For this exercise I calculated the density and volume per atom of 16 crystals of space group C2/m with PBE, running the unnamed code, and collected the results in the table below. The mean atomic mass in the table is not a result of the calculations. It follows from the formula alone.

```
crystal     mean atomic mass (u)  density (g/cm³)  volume per atom (Å³)
SnPbTe2                      145             7.06                34.176
Rh5Ir                        118            13.86                14.114
CsYAg8                       108             6.39                28.177
Hf5As5O2                     108            10.27                17.499
Sn6As3I2Cl                   102             5.56                30.527
InAgO                         80             6.45                20.474
Ti5TlSe8                      77             5.91                21.581
RbKHo2S4                      73             4.49                26.947
WMoSi4                        65             7.96                13.627
InCuO                         65             5.93                18.154
Hf3GeO8                       61             8.45                12.061
Fe4Ni                         56             8.08                11.598
TaVS5                         56             3.18                29.248
Ba2SrCa15                     54             1.98                44.892
LiInO                         46             4.50                16.930
Si3Ge2                        46             3.52                21.641
```

On the whole, density falls as volume per atom rises in this table, though not in every case. Among the exceptions I count SnPbTe2 and LiInO. Here the crystal with the larger volume per atom, SnPbTe2 (34.176 Å³ against 16.930 Å³), has the higher density (7.06 g/cm³ against 4.50 g/cm³). SnPbTe2 is denser than LiInO even though its volume per atom is larger. The reason is that its atoms are heavier on average: 145 u against 46 u. Since density is the mean atomic mass divided by the volume per atom, this explains it fully. The highest density in the table belongs to Rh5Ir (13.86 g/cm³), the lowest to Ba2SrCa15 (1.98 g/cm³).